Here are 14 point defects in crystals that contain antimony. We calculated their defect formation energy and outward shift of the neighbours with PBE+D3(BJ), using VASP 6.6.1.

```
crystal       crystal structure                                                       defect  defect formation energy (eV)  mean outward shift of neighbours (Å)
Sb4Te3Se3                    Cm            Te-on-Sb antisite (site 2 of 4), cell of 30 atoms                          0.99                                  0.04
BiSb3Te3Se3                 R3m            Bi-on-Sb antisite (site 2 of 3), cell of 30 atoms                         -0.36                                  0.05
BiSbTe3                      Cm            Bi-on-Sb antisite (site 3 of 3), cell of 30 atoms                         -0.26                                  0.05
Bi2Sb2Te3Se3                 Pm  Te-on-Se antisite (next to 1 Bi and 2 Sb), cell of 30 atoms                          0.25                                  0.07
Sb2Se3                     Pnma            Se-on-Sb antisite (5-fold site), cell of 40 atoms                          0.99                                  0.06
Sb4Te5Se                     Pm            Se-on-Sb antisite (site 2 of 4), cell of 30 atoms                          1.05                                  0.05
Sb2Te2Se                     P1            Sb-on-Te antisite (site 4 of 4), cell of 30 atoms                          0.49                                 -0.15
BiSbTe2Se                   R3m            Sb-on-Se antisite (6-fold site), cell of 30 atoms                          1.24                                  0.02
Bi5SbTe9                     Cm            Bi-on-Te antisite (site 3 of 6), cell of 30 atoms                          0.71                                 -0.06
BiSb3Te3S3                   Cm                   S vacancy (next to 2 Bi), cell of 29 atoms                          1.40                                 -0.14
Sb2SeSI2                 Pmn2_1                    I vacancy (site 1 of 2), cell of 23 atoms                          2.26                                 -0.18
Sb2TeSe2                   R-3m                                 Te vacancy, cell of 34 atoms                          1.85                                 -0.19
Bi2Sb2Te5Se                 R3m            Se-on-Bi antisite (site 2 of 2), cell of 30 atoms                          1.35                                 -0.13
Sb2AsS2                    C2/m                           S-on-As antisite, cell of 30 atoms                         -0.12                                  0.05
```

Which crystal has the largest outward shift of the neighbours? That's the Te-on-Se antisite in Bi2Sb2Te3Se3, at 0.07 Å. The smallest belongs to the Te vacancy in Sb2TeSe2, at -0.19 Å. Put the outward shift of the neighbours next to the defect formation energy. Mostly, when one goes up, the other goes down. The trend isn't perfect. Compare the Se-on-Sb antisite in Sb4Te5Se with the Sb-on-Te antisite in Sb2Te2Se. Outward shift of the neighbours: 0.05 Å and -0.15 Å. Defect formation energy: 1.05 eV and 0.49 eV. So the Se-on-Sb antisite in Sb4Te5Se has the larger outward shift of the neighbours, but its defect formation energy is higher. These are neutral defects. Any atom added or removed comes from or goes to the pure element.